A table of crystals of space group R-3c with their elastic constant C11, bulk modulus and elastic constant C13

We calculated the elastic constant C11, bulk modulus and elastic constant C13 for 13 crystals of space group R-3c with PET-OMat-S in UPET 0.3.1. The results are given in the table.

```
crystal,C11 (GPa),bulk modulus (GPa),C13 (GPa)
Al5Ru,171,110.3,78.7
AlBO3,471,199.7,86.0
Ga2S3,135,82.7,47.5
GaBO3,400,177.3,81.6
Co3C,321,213.3,164.8
Pd2RuBi3,126,91.5,63.7
InBO3,299,149.1,95.5
Al5Cu,116,79.4,58.6
NbAl5,172,105.0,77.5
Al5Co,162,116.6,99.0
LuBO3,288,149.4,102.3
CrAl5,169,95.5,64.5
VBO3,353,186.8,124.7
```

On the whole, the elastic constant C11 was higher where the bulk modulus was higher. For Co3C compared with GaBO3, the tendency was reversed. The bulk modulus was 213.3 GPa against 177.3 GPa, while the elastic constant C11 was 321 GPa against 400 GPa, so Co3C had the higher bulk modulus and still the lower elastic constant C11. With only one element exchanged for its heavier group partner at each step, the bulk modulus went down every time: AlBO3 199.7 GPa, GaBO3 177.3 GPa, InBO3 149.1 GPa. We split the table into the 5 crystals that contain boron and the others. The mean bulk modulus was 172.5 GPa for the first group and 111.8 GPa for the second. The bulk modulus was highest for Co3C and lowest for Al5Cu, with values of 213.3 GPa and 79.4 GPa.